**Point defects in crystals that contain magnesium: substitution energy and distance to the site's neighbours**

For this exercise we computed the substitution energy and distance to the site's neighbours of 8 point defects in crystals that contain magnesium with PET-OMat-S, using UPET 0.3.1, and collected the results in the following table.

| crystal | crystal structure | defect | substitution energy (eV) | mean distance to neighbours (Å) |
|---|---|---|---|---|
| MgGeN2 | Pna2_1 | Si-doped, cell of 32 atoms | -2.3 | 1.776 |
| MgTa2O6 | P4_2/mnm | Ru-doped, cell of 36 atoms | 7.4 | 1.974 |
| MgF2 | P4_2/mnm | Cu-doped, −2.4% biaxial strain in the (001) plane, cell of 24 atoms | 6.2 | 2.046 |
| MgAlGaO4 | R3m | Hf-doped, cell of 28 atoms | -1.9 | 2.126 |
| MgZnSe2 | P3m1 | Br-doped, cell of 36 atoms | 0.7 | 2.802 |
| BaMgSe2 | R-3m | As-doped, cell of 28 atoms | 2.4 | 2.811 |
| Li3Mg3Ag2 | Amm2 | Cd-doped, cell of 32 atoms | -0.2 | 2.993 |
| LaMgNi4 | F-43m | Cd-doped, cell of 24 atoms | 0.3 | 3.004 |

For this set of crystals, the substitution energy neither rises nor falls in any recognisable way with the distance to the site's neighbours. The substitution energy is highest for Ru-doped MgTa2O6, at 7.4 eV, and lowest for Si-doped MgGeN2, at -2.3 eV.